We look at 10 films that contain titanium. The table gives their surface energy and mean nearest-neighbour distance. The values were calculated in UPET 0.3.1 with PET-MAD-S 1.6.

| crystal | crystal structure | film | surface energy (J/m²) | mean nearest-neighbour distance (Å) |
|---|---|---|---|---|
| TiW5(010) | Cmmm | 20.2 Å | 3.49 | 2.71 |
| ZrTiSi2Ge2(100) | C2 | 10.9 Å | 1.43 | 2.59 |
| TiTa2Si4Ge2(001) | C222 | 13.4 Å | 2.38 | 2.59 |
| TiMo(001) | P2_1/m | 10.1 Å | 2.65 | 2.56 |
| Ti2SiGe3(001) | P2/c | 6.5 Å | 1.58 | 2.56 |
| TiSi2(001) | Fddd | 8.5 Å | 1.95 | 2.49 |
| BaTiS4(001) | C2/c | 8.3 Å | 0.32 | 2.32 |
| ZrTiN(100) | Cmmm | 3.5 Å | 2.17 | 2.13 |
| Ti2C(11-20) | R-3m | 4.6 Å | 3.17 | 2.04 |
| Ti2N(100) | I4_1/amd | 8.2 Å | 2.13 | 2.02 |

Is the surface energy related to the mean nearest-neighbour distance here? The table shows no clear link.